### Calculated work function and density of states near the Fermi level for films with (11-20) faces that contain nitrogen

Let's look at 9 films with (11-20) faces that contain nitrogen. We use SIESTA with PBE to calculate their work function and density of states near the Fermi level, and the table sums them up. Before these calculations, we relax the crystal structures with a different method, PBEsol.

| crystal | crystal structure | film | work function (eV) | DOS within 0.2 eV of the Fermi level (states/eV per atom) |
|---|---|---|---|---|
| WN(11-20) | WC type | 4.3 Å | 4.09 | 0.66 |
| TiNbN2(11-20) | P-6m2 | 4.4 Å | 3.39 | 0.55 |
| TiMoN2(11-20) | P-6m2 | 5.7 Å | 3.58 | 0.70 |
| NbMoN2(11-20) | P-6m2 | 8.7 Å | 3.81 | 0.41 |
| NbVN2(11-20) | P3m1 | 7.7 Å | 3.67 | 0.59 |
| Ta3V2N5(11-20) | – | 7 Å, V at the surface | 3.68 | 0.33 |
| TaNbN2(11-20) | P-6m2 | 8.8 Å | 3.83 | 0.53 |
| ZrNbN2(11-20) | P-6m2 | 9.1 Å | 3.22 | 0.55 |
| Hf2CN(11-20) | R-3m | 9.7 Å | 2.95 | 0.37 |

Density of states near the Fermi level goes up and down with no clear relation to work function in these crystals. If we scan the density of states near the Fermi level column, TiMoN2(11-20) comes out on top and Ta3V2N5(11-20) ends up at the bottom.